Results for crystals of space group Imm2: band gaps

The following table holds band gaps of 10 crystals of space group Imm2, as computed with r2SCAN+rVV10 in VASP. We take structures that were relaxed beforehand with PBE, not with the method of these calculations. The column of mean atomic mass comes from the chemical formula alone.

| crystal | mean atomic mass (u) | band gap (eV) |
|---|---|---|
| LaLuAl2O6 | 46 | 5.02 |
| ScAlGaN3 | 31 | 2.09 |
| Al2In3As5 | 77 | 0.60 |
| HfTi2Ni3Sn3 | 90 | 0.48 |
| InSbTeS2 | 86 | 0.30 |
| LiNbSO | 37 | 0.00 |
| WMoN2 | 77 | 0.00 |
| Cu2GeSe3 | 73 | 0.00 |
| Si4GeSnC4 | 35 | 0.00 |
| GaIn2Sb2N | 93 | 0.00 |

For this set, knowing the mean atomic mass tells us little about the band gap. We split the table: 3 crystals contain aluminium and average 2.57 eV for the band gap, the remaining ones 0.11 eV.